Calculations with r2SCAN in VASP give the ionisation energy, surface energy and electron affinity of 10 films that contain arsenic, collected in the table below.

```
crystal            crystal structure    film  ionisation energy (eV)  surface energy (J/m²)  electron affinity (eV)
BaAgAs(11-20)               P6_3/mmc   9.0 Å                   3.425                   0.77                   2.734
Al2Ga2AsP3(010)                   Cm   3.9 Å                   5.976                   0.73                   3.649
Ga3Sb2As(010)                   Imm2  12.7 Å                   4.766                   0.56                   4.196
AlGa2As2P(010)                  Imm2  17.8 Å                   5.409                   0.71                   4.198
AlCdAsSe(11-20)                  R3m   6.2 Å                   5.634                   0.59                   4.240
In3Sb2As(010)                   Imm2  20.3 Å                   4.786                   0.45                   4.389
AlIn2SbAs2(11-20)               P3m1   6.5 Å                   5.186                   0.54                   4.548
Al2InSbAs2(100)                 Imm2   6.3 Å                   5.151                   0.69                   4.775
GaAlAs2(100)                  Pmn2_1   6.0 Å                   5.474                   0.84                   4.853
PdAs2(001)                      Pa-3   6.0 Å                   5.025                   0.78                   4.886
```

Looking at electron affinity alone, PdAs2(001) leads with 4.886 eV, and BaAgAs(11-20) trails with 2.734 eV. Whatever connection there may be between surface energy and electron affinity, it does not show up in these numbers. In surface energy, BaAgAs(11-20) and PdAs2(001) hardly differ (0.77 J/m² and 0.78 J/m²), yet the electron affinity of BaAgAs(11-20) is 2.734 eV while that of PdAs2(001) is 4.886 eV.